# Summary of calculated refractive index, Poisson's ratio, Debye temperature and effective electron mass in crystals of space group P3m1

Here we summarize PBE calculations in VASP of the refractive index, Poisson's ratio, Debye temperature and effective electron mass for 9 crystals of space group P3m1.

```
crystal    long-wavelength refractive index  Poisson's ratio  elastic Debye temperature (K)  electron mass (mₑ)
ScAlN2                                 2.42             0.32                          641.7                1.10
B3SbAsP                                3.22             0.15                          637.0                0.33
Mg2PBr                                 2.41             0.32                          300.4                0.21
YScInN3                                3.06             0.26                          554.8                0.48
AlCuNCl                                2.38             0.34                          430.1                0.39
AlGaB2N4                               2.28             0.27                          896.2                0.48
Mg4TeSeS2                              2.16             0.34                          263.5                0.23
MgCdSeS                                2.30             0.35                          231.9                0.15
Mg4Te3Se                               2.31             0.34                          197.5                0.20
```

The Debye temperature is highest for AlGaB2N4, with 896.2 K, and lowest for Mg4Te3Se, with 197.5 K. There is a tendency for the effective electron mass and the Debye temperature to rise together, so a larger effective electron mass usually comes with a higher Debye temperature. One exception is ScAlN2, with an effective electron mass of 1.10 mₑ and a Debye temperature of 641.7 K, compared with AlGaB2N4, with an effective electron mass of 0.48 mₑ and a Debye temperature of 896.2 K. Its effective electron mass is larger, but its Debye temperature is lower. Taking only the 4 crystals that contain magnesium, the mean Debye temperature is 248.3 K. The remaining crystals average 632.0 K.